**Current results on density, band gap and volume per atom for crystals of three elements**

The table below lists the density, band gap and volume per atom I have calculated so far for 9 crystals of three elements, using WC in SIESTA.

```
crystal  structure  density (g/cm³)  band gap (eV)  volume per atom (Å³)
VW3O8         C2/m            9.470           0.00                 10.67
V2RuMo     Heusler            9.091           0.00                 13.65
AgTe2Se     I4/mmm            7.172           0.00                 25.59
SnPbO3         R3m            8.806           0.75                 14.10
TiSiO4        Cmmm            4.224           1.01                  9.17
Cs2PtC2      P-3m1            5.823           1.21                 27.66
AlCuO2        R-3m            5.122           1.96                  9.93
Sr3V2O8       R-3m            4.522           3.58                 13.92
MgCO3         R-3c            2.983           4.90                  9.39
```

Among these results, MgCO3 has the lowest density (2.983 g/cm³) and VW3O8 the highest density (9.470 g/cm³). Broadly, a crystal with a higher density has a smaller band gap in these results. I note an exception in AlCuO2 compared with TiSiO4: its density is higher (5.122 g/cm³ versus 4.224 g/cm³), while its band gap is larger (1.96 eV versus 1.01 eV).